Here we report calculated mean nearest-neighbour distance and surface energy for 16 films that contain germanium. All values come from SevenNet-0 calculations run in SevenNet 0.13.0.

| crystal | crystal structure | film | mean nearest-neighbour distance (Å) | surface energy (J/m²) |
|---|---|---|---|---|
| CoGe(100) | C2/m | 5.7 Å | 2.366 | 1.7 |
| BaMnCoGe2(010) | Fdd2 | 5.3 Å | 2.559 | 0.8 |
| TiNiGe2(100) | Pmn2_1 | 5.8 Å | 2.472 | 1.1 |
| NiPd2IrGe2(001) | P-4m2 | 19.3 Å | 2.493 | 1.0 |
| SnGeSiC(11-20) | R3m | 7.5 Å | 2.061 | 0.7 |
| TiCoGe(10-10) | P-62m | 10.5 Å | 2.450 | 1.9 |
| Si3Ge3SnC(010) | Cm | 7.7 Å | 2.176 | 0.7 |
| VMo2Si5Ge(010) | Cm | 4.5 Å | 2.491 | 1.1 |
| NiGe(100) | Pnma | 10.6 Å | 2.392 | 1.4 |
| Si2GeN4(010) | P2_1/m | 5.9 Å | 1.693 | 2.3 |
| Ag4GeCS6(010) | Cm | 11.8 Å | 2.130 | 0.0 |
| ZrGe2O6(10-10) | P-31m | 12.7 Å | 1.885 | 1.4 |
| RuGe(001) | P2_13 | 7.2 Å | 2.470 | 1.2 |
| LaNi2SiGe(110) | I4mm | 8.2 Å | 2.423 | 1.0 |
| Co3Ge2(11-20) | P-6m2 | 3.9 Å | 2.397 | 1.1 |
| Cr2MoGe6(001) | C222 | 20.0 Å | 2.561 | 0.9 |

We find no clear relation between the surface energy and the mean nearest-neighbour distance in this table. Of all the entries, Cr2MoGe6(001) reaches the largest mean nearest-neighbour distance (2.561 Å), while Si2GeN4(010) has the smallest mean nearest-neighbour distance (1.693 Å).